### Calculated density, elastic constant C12 and transverse speed of sound of crystals that contain silicon

The table lists the density, elastic constant C12 and transverse speed of sound of 13 crystals that contain silicon. All values were calculated with MACE-MPA-0 in MACE 0.3.16.

```
crystal                density (g/cm³)  C12 (GPa)  transverse speed of sound (km/s)
AlAgSiS4 (I-4)                   3.078      24.04                             2.400
TiWSi2Ge2 (P4mm)                 8.201     104.31                             3.478
IrSi (P2_13)                    13.865     213.56                             2.900
Ti3Si3N8 (P-6)                   3.332     105.64                             3.572
VPtSi (half-Heusler)             9.395     173.28                             2.103
Na2MgSi2O6 (R-3)                 2.697      32.31                             3.466
WSiGe (I4mm)                    10.927     154.40                             3.702
ScAgSi (P-62m)                   5.577      49.69                             3.344
Li2ZrSiO5 (P4/nmm)               3.496      39.44                             4.206
NbSiC2 (R3m)                     4.725     103.44                             3.788
Si2Ge5Sn3 (R3m)                  4.971      48.69                             2.282
Si6SnPb (R3m)                    4.226      53.79                             2.360
CoNiSi (half-Heusler)            6.171     134.32                             1.115
```

The density and the transverse speed of sound show no clear relation in this table. Of all crystals here, Li2ZrSiO5 has the highest transverse speed of sound, with 4.206 km/s. At the other end is CoNiSi, with 1.115 km/s.